## Defect formation energy, outward shift of the neighbours and maximum shift of a host atom for a set of sulfur vacancies in crystals that contain sulfur

The table covers 11 sulfur vacancies in crystals that contain sulfur. Each row gives defect formation energy, outward shift of the neighbours and maximum shift of a host atom as calculated with PET-OMat-S+D3(BJ), using UPET.

\begin{tabular}{lrrrrr}
\hline
crystal & crystal structure & defect & defect formation energy (eV) & mean outward shift of neighbours (Å) & max. shift of a host atom (Å) \\
\hline
Sn2Se3S & P3m1 & S vacancy, cell of 23 atoms & 1.615 & 0.0 & 0.676 \\
TiS2 & Fd-3m & S vacancy, cell of 23 atoms & 2.175 & 0.3 & 0.348 \\
Mo2Se3S & P3m1 & S vacancy, cell of 23 atoms & 3.683 & 0.0 & 0.081 \\
ZnS & wurtzite & S vacancy, −1\% biaxial strain in the (0001) plane, cell of 35 atoms & 2.198 & -0.3 & 0.447 \\
Hf3SeS5 & P31m & S vacancy (site 1 of 2), cell of 26 atoms & 3.657 & 0.2 & 0.249 \\
W3MoSe3S5 & Cm & S vacancy (site 5 of 5), cell of 23 atoms & 3.620 & 0.0 & 0.044 \\
CeZrS2O2 & R3m & S vacancy (next to 3 Ce), cell of 23 atoms & 2.195 & 0.0 & 0.047 \\
MgZn3S4 & P3m1 & S vacancy (site 1 of 4), cell of 31 atoms & 4.059 & -0.2 & 0.528 \\
PtS2 & CdI2 type & S vacancy, cell of 26 atoms & 1.507 & 0.0 & 0.042 \\
Hf3TiS8 & P2/m & S vacancy (site 1 of 3), cell of 23 atoms & 3.015 & 0.3 & 0.363 \\
ZrTiS4 & P3m1 & S vacancy (site 3 of 4), cell of 23 atoms & 2.508 & 0.3 & 0.270 \\
\hline
\end{tabular}

I see no clear relation between the outward shift of the neighbours and the defect formation energy in this table.

The defects are neutral, and their energies refer to atoms exchanged with the pure elements.